### Point defects in crystals that contain tellurium: outward shift of the neighbours and gap between filled and empty levels

For 11 point defects in crystals that contain tellurium, unnamed-code calculations at the rVV10 level give the outward shift of the neighbours and gap between filled and empty levels shown below.

<table>
<tr><th>crystal</th><th>crystal structure</th><th>defect</th><th>mean outward shift of neighbours (Å)</th><th>gap between filled and empty levels (eV)</th></tr>
<tr><td>W2Mo2TeS7</td><td>Cm</td><td>S vacancy (site 2 of 7), cell of 23 atoms</td><td>−0.032</td><td>0.1</td></tr>
<tr><td>MoTeS</td><td>Cm</td><td>S vacancy (site 2 of 3), cell of 26 atoms</td><td>−0.002</td><td>0.4</td></tr>
<tr><td>GeSb4Te7</td><td>P-3m1</td><td>Sb vacancy (site 2 of 2), cell of 35 atoms</td><td>−0.012</td><td>0.0</td></tr>
<tr><td>WMo3Te4Se4</td><td>P3m1</td><td>Te vacancy (site 3 of 4), cell of 35 atoms</td><td>0.128</td><td>0.1</td></tr>
<tr><td>Ge2Sb4Te7Se</td><td>Cm</td><td>Se-on-Ge antisite (site 2 of 2), cell of 28 atoms</td><td>0.254</td><td>0.2</td></tr>
<tr><td>W4Te5S3</td><td>P3m1</td><td>S vacancy (site 2 of 3), cell of 47 atoms</td><td>−0.059</td><td>0.0</td></tr>
<tr><td>Ge2BiSbTe5</td><td>R3m</td><td>Ge vacancy (site 2 of 2), cell of 35 atoms</td><td>0.031</td><td>0.0</td></tr>
<tr><td>Mo4Te5S3</td><td>Cm</td><td>Te vacancy (site 2 of 5), cell of 23 atoms</td><td>−0.075</td><td>0.0</td></tr>
<tr><td>WMo3Te8</td><td>Imm2</td><td>W-on-Mo antisite (site 2 of 2), cell of 24 atoms</td><td>0.002</td><td>0.7</td></tr>
<tr><td>W4Te3Se5</td><td>Cm</td><td>Se-on-Te antisite (site 1 of 3), cell of 24 atoms</td><td>−0.046</td><td>0.9</td></tr>
<tr><td>Mo4Te5Se3</td><td>Cm</td><td>Mo vacancy (site 4 of 4), cell of 23 atoms</td><td>0.059</td><td>0.0</td></tr>
</table>

The largest outward shift of the neighbours belongs to the Se-on-Ge antisite in Ge2Sb4Te7Se (0.254 Å), the smallest to the Te vacancy in Mo4Te5S3 (−0.075 Å). Here outward shift of the neighbours says little about gap between filled and empty levels. For the 4 crystals that contain selenium, the mean outward shift of the neighbours comes to 0.099 Å. The remaining crystals give −0.021 Å.